The table below lists the density, volume per atom and bulk modulus of 13 crystals of space group P4/mmm that contain rhodium, all calculated with PBEsol in VASP 6.6.1.

| crystal | density (g/cm³) | volume per atom (Å³) | bulk modulus (GPa) |
|---|---|---|---|
| RhRu | 12.7 | 13.338 | 323.25 |
| Rh2WMo | 14.0 | 14.365 | 310.39 |
| TaRh | 15.3 | 15.385 | 262.26 |
| Al3RhIr2 | 11.8 | 13.290 | 236.62 |
| NbAlRh2 | 9.5 | 14.222 | 231.64 |
| Al2RhRu | 8.2 | 13.118 | 217.95 |
| ZnAlRh2 | 9.4 | 13.113 | 208.75 |
| Al2RhMo | 7.5 | 14.028 | 193.58 |
| Al2NiRh | 7.2 | 12.476 | 190.81 |
| ScAlRh2 | 7.9 | 14.571 | 180.34 |
| TiAl2Rh | 5.8 | 14.546 | 157.11 |
| Al2Rh | 5.2 | 16.569 | 138.02 |
| ScAl2Rh | 5.3 | 15.796 | 127.66 |

The density ranges from 5.2 g/cm³ for Al2Rh up to 15.3 g/cm³ for TaRh. In most cases, a crystal whose bulk modulus is higher also has a higher density. Compared with TaRh, RhRu has the higher bulk modulus (323.25 GPa against 262.26 GPa), yet its density of 12.7 g/cm³ is lower than the 15.3 g/cm³ of TaRh. If we pick out the 10 crystals that contain aluminium, their average density is 7.8 g/cm³. For the others, it is 14.0 g/cm³.